Listed below are volume per atom, density and formation energy of 10 crystals that contain tin. Every value was calculated with vdW-DF-cx using SIESTA 5.4.2.

```
crystal      structure  volume per atom (Å³)  density (g/cm³)  formation energy (eV/atom)
Pt5SnPb         P4/mmm                 18.24            16.92                      −0.112
AuPdSn2          P-3m1                 21.59            10.40                      −0.300
Mo3Ge2Sn2C3       P3m1                 17.64             6.65                       0.493
MoSnTeSe3         P3m1                 24.11             6.65                      −0.323
ZnAu2SnS4          I-4                 22.64             6.47                      −0.314
ZrGe2SnO8          P-1                 10.33             6.47                      −2.187
Sn3S2           P2_1/m                 26.42             5.28                      −0.341
SiGeSn2           C2/m                 28.55             4.92                       0.107
Si3Sn             P3m1                 23.96             3.52                       0.147
CaLi4MgSn2        R-3m                 19.88             3.44                      −0.447
```

Here, knowing the formation energy of a crystal says little about its density. Mo3Ge2Sn2C3 shows the highest formation energy here (0.493 eV/atom), ZrGe2SnO8 the lowest (−2.187 eV/atom).